**Crystals that contain antimony: effective hole mass and effective electron mass**

This table holds calculated values of effective hole mass and effective electron mass for 7 crystals that contain antimony. The calculations used WC and were run in Quantum ESPRESSO 7.5. All crystals entered the calculations in structures previously relaxed with PBEsol. The mean atomic mass is not a result of the calculations. It follows directly from the formula.

```
crystal    structure  hole mass (mₑ)  mean atomic mass (u)  electron mass (mₑ)
InAlSb2          R3m            0.06                 96.33                0.03
Al3GaSb4       I-42m            0.14                 79.71                0.14
Al5Sb3As2      I-4m2            0.18                 65.00                0.12
B6Sb            R-3m            0.52                 26.66                0.22
RuSbS         P2_1/c            0.60                 84.96                0.63
B12SbP           R3m            0.65                 20.18                0.34
Li2TaSbO6        R-3            2.05                 41.26                0.64
```

The effective hole mass spans from 0.06 mₑ for InAlSb2 to 2.05 mₑ for Li2TaSbO6. As the effective hole mass grows, the effective electron mass tends to grow with it, though not in every case. Al5Sb3As2 and Al3GaSb4 go against this tendency. Al5Sb3As2 has the larger effective hole mass (0.18 mₑ against 0.14 mₑ), yet its effective electron mass, 0.12 mₑ, is smaller than that of Al3GaSb4, 0.14 mₑ.